**Computed effective electron mass and band gap for crystals of space group Pm**

For 6 crystals of space group Pm we calculated the effective electron mass and band gap with PBE, using VASP. The results are collected in the table below. The geometries were taken from earlier relaxations performed with PBEsol. The mean atomic mass given in the table is derived from the composition alone and is not a result of the calculations. Measured band gaps are usually larger than those calculated with PBE. Not all of the crystals listed need be obtainable in practice. Calculations such as these do not address that question, and some of the structures exist only on paper.

```
crystal,electron mass (mₑ),band gap (eV),mean atomic mass (u)
HfSiGeN4,0.534,2.1,48
Al6Sb3As2P,0.176,0.6,59
BaSrIn2As2,0.363,0.3,101
BaSrTi2O6,0.638,1.9,42
CsRbGe2Cl6,1.237,3.7,58
GeSn2N4,0.144,0.5,52
```

Crystals with a larger band gap generally have a larger effective electron mass as well. The comparison of HfSiGeN4 with BaSrTi2O6 runs counter to this trend. Although HfSiGeN4 has the larger band gap of the two (2.1 eV against 1.9 eV), its effective electron mass is smaller (0.534 mₑ against 0.638 mₑ). Separating the table into the 3 crystals that contain germanium and the others gives mean band gaps of 2.1 eV and 0.9 eV respectively.